Below are elastic constant C11 and elastic constant C13 of 20 crystals that contain carbon. The values come from PET-OMAD-S calculations run in UPET. The mean atomic mass column comes from the chemical formula, not from the calculations.

| crystal | structure | mean atomic mass (u) | C11 (GPa) | C13 (GPa) |
|---|---|---|---|---|
| Ge2Pb3C | I-4m2 | 129.8 | 73.82 | 40 |
| Ta6CN2 | P312 | 125.1 | 425.92 | 189 |
| GePb4C3 | P-4m2 | 117.2 | 111.69 | 55 |
| Hf4CN2 | I-4m2 | 107.7 | 414.87 | 113 |
| TaWCO | P3m1 | 98.2 | 272.54 | 225 |
| Nb2WCN2 | P3m1 | 68.3 | 557.04 | 171 |
| TaVC2 | P-6 | 64.0 | 386.36 | 149 |
| SrAs2C | R-3m | 62.4 | 29.94 | 24 |
| AlWCO | P3m1 | 59.7 | 239.40 | 184 |
| Nb5Al2C3 | R-3m | 55.5 | 299.23 | 120 |
| Si5Ge3PbC3 | P3m1 | 50.1 | 160.01 | 60 |
| Nb4CN4 | I4/m | 48.9 | 471.81 | 145 |
| Si7Ge4PbC4 | P3m1 | 46.4 | 115.73 | 84 |
| Zr2VCN2 | I4mm | 45.6 | 426.79 | 102 |
| ScZr2C3 | I4/mmm | 43.9 | 358.67 | 94 |
| CdCO3 | R-3c | 34.5 | 185.97 | 76 |
| ZrSi6Ge2C5 | R3m | 33.2 | 167.86 | 45 |
| Ti5V2C2N5 | R3m | 31.1 | 490.99 | 182 |
| TiVC2 | P4/mmm | 30.7 | 478.78 | 102 |
| VAlC2 | P3m1 | 25.5 | 298.98 | 92 |

TaWCO has the highest elastic constant C13, 225 GPa. SrAs2C has the lowest, 24 GPa. A higher elastic constant C11 generally goes with a higher elastic constant C13, though not in every case.

The tendency does not hold for TiVC2 and TaWCO. Despite a higher elastic constant C11 (478.78 GPa against 272.54 GPa), TiVC2 has a lower elastic constant C13, 102 GPa against 225 GPa. The same break in the trend shows for Zr2VCN2 and AlWCO. The elastic constant C11 of Zr2VCN2 is higher, 426.79 GPa against 239.40 GPa, while its elastic constant C13 (102 GPa) is lower than that of AlWCO (184 GPa).